**Computed volume per atom and lattice parameter c of selected crystals of the NiAs type**

For 15 crystals of the NiAs type, the volume per atom and lattice parameter c were calculated with rev-vdW-DF2 using VASP. The results are given in the table.

| crystal | volume per atom (Å³) | c (Å) |
|---|---|---|
| AlCu | 13.545 | 8.12 |
| CuSn | 19.317 | 7.97 |
| SnTe | 32.779 | 7.89 |
| PbSe | 29.712 | 7.58 |
| GaTe | 25.824 | 7.14 |
| TiSe | 17.011 | 6.79 |
| GaSe | 21.185 | 6.75 |
| CdS | 20.676 | 6.45 |
| PaN | 15.227 | 6.07 |
| BeSe | 14.827 | 5.56 |
| ZrN | 12.001 | 5.48 |
| BeS | 12.334 | 5.25 |
| NiSe | 15.274 | 5.20 |
| FeS | 12.126 | 5.08 |
| SiC | 8.464 | 4.75 |

For most pairs of crystals in the table, the one with the larger volume per atom also has the larger lattice parameter c. Compared with AlCu, GaSe has a larger volume per atom (21.185 Å³ against 13.545 Å³) and nevertheless a smaller lattice parameter c (6.75 Å against 8.12 Å).